### Formation energy, volume per atom and density of crystals of space group P-3m1, computed values

All formation energy, volume per atom and density values for the 9 crystals of space group P-3m1 below were calculated in UPET 0.3.1 at the PET-MAD-S 1.6 level.

| crystal | formation energy (eV/atom) | volume per atom (Å³) | density (g/cm³) |
|---|---|---|---|
| BaMg2As2 | -1.17 | 27.09 | 4.116 |
| AlIn2SbP2 | -0.14 | 21.40 | 5.694 |
| Cs2NbF6 | -3.25 | 18.97 | 4.597 |
| Rb4VGaF12 | -3.09 | 16.45 | 3.873 |
| Ti2NbAl3 | -0.34 | 16.21 | 4.602 |
| Ta3WC2 | -0.56 | 13.44 | 15.462 |
| ZrHf2C3 | -1.10 | 12.72 | 10.536 |
| Hf2TiC3 | -1.08 | 11.75 | 10.380 |
| ZrTa2C3 | -0.87 | 11.72 | 11.549 |

In general, a higher density goes along with a smaller volume per atom in this set. AlIn2SbP2 and Rb4VGaF12 go against this: AlIn2SbP2 has the higher density of the two (5.694 g/cm³ against 3.873 g/cm³), yet its volume per atom is larger (21.40 Å³ against 16.45 Å³). The higher density of AlIn2SbP2 compared with Rb4VGaF12, despite its larger volume per atom, follows from its heavier atoms: the mean atomic mass is 73 u for AlIn2SbP2 and 38 u for Rb4VGaF12. Since density is mean atomic mass over volume per atom, the heavier atoms outweigh the extra room they take up. Of all the crystals in the table, BaMg2As2 shows the largest volume per atom (27.09 Å³) and ZrTa2C3 the smallest (11.72 Å³). Taken separately, the 4 crystals that contain carbon average 12.41 Å³ in volume per atom, and the rest average 20.02 Å³.